**Minimum direct gap, density and volume per atom of crystals that contain copper**

Using VASP 6.6.1 with PBE, we computed the minimum direct gap, density and volume per atom of 8 crystals that contain copper. The table gives the values. Unlike the other columns, the mean atomic mass followed directly from the formula.

| crystal | structure | mean atomic mass (u) | minimum direct gap (eV) | density (g/cm³) | volume per atom (Å³) |
|---|---|---|---|---|---|
| GaInCu2O4 | Pnnm | 47 | 0.472 | 6.082 | 12.8 |
| Cu2HgI4 | I-42m | 119 | 0.571 | 5.669 | 35.0 |
| LiIn2CuSe4 | I-4 | 77 | 0.413 | 4.886 | 26.2 |
| GaCuSiO4 | Cc | 32 | 1.020 | 4.524 | 11.8 |
| CuAg3Cl4 | P-43m | 66 | 0.475 | 4.301 | 25.5 |
| CuBS2 | I-42d | 35 | 1.760 | 4.024 | 14.3 |
| LiCuS | P6_3/mmc | 34 | 0.797 | 3.752 | 15.1 |
| LiCuHBr | R3m | 38 | 2.305 | 3.662 | 17.2 |

The volume per atom was largest for Cu2HgI4 (35.0 Å³) and smallest for GaCuSiO4 (11.8 Å³). There was a general trend in the table for the mean atomic mass to be higher when the volume per atom was larger. Comparing LiCuS with GaInCu2O4 gave an exception. LiCuS had a larger volume per atom, 15.1 Å³ against 12.8 Å³, and still a mean atomic mass that was lower, 34 u against 47 u.